# Density of states near the Fermi level, density and band gap in crystals that contain potassium

The density of states near the Fermi level, density and band gap of 8 crystals that contain potassium were calculated with AM05, using VASP 6.6.1, and are collected in the table.

| crystal | DOS within 0.2 eV of the Fermi level (states/eV per atom) | density (g/cm³) | band gap (eV) |
|---|---|---|---|
| K2Zn2CO (P-6m2) | 0.3 | 3.523 | 0.0 |
| K2LiFeH6 (P4/mmm) | 0.5 | 2.146 | 0.0 |
| K2FeAuH6 (P4/mmm) | 0.5 | 4.676 | 0.0 |
| KScRu2O6 (P4/mmm) | 0.6 | 5.598 | 0.0 |
| KNi2Se2 (I4/mmm) | 1.1 | 5.342 | 0.0 |
| K2FeAgH6 (P4/mmm) | 0.5 | 3.489 | 0.0 |
| KAg2Sb (Heusler) | 0.2 | 6.849 | 0.0 |
| K2FeCuH6 (P4/mmm) | 0.4 | 3.109 | 0.0 |

With 6.849 g/cm³, KAg2Sb shows the highest density of the crystals listed, whereas K2LiFeH6 shows the lowest density, 2.146 g/cm³. In this set, density of states near the Fermi level and density do not appear to be related in any clear way. Averaged over the 4 crystals that contain iron, the density is 3.355 g/cm³. For the remaining crystals, the mean is 5.328 g/cm³.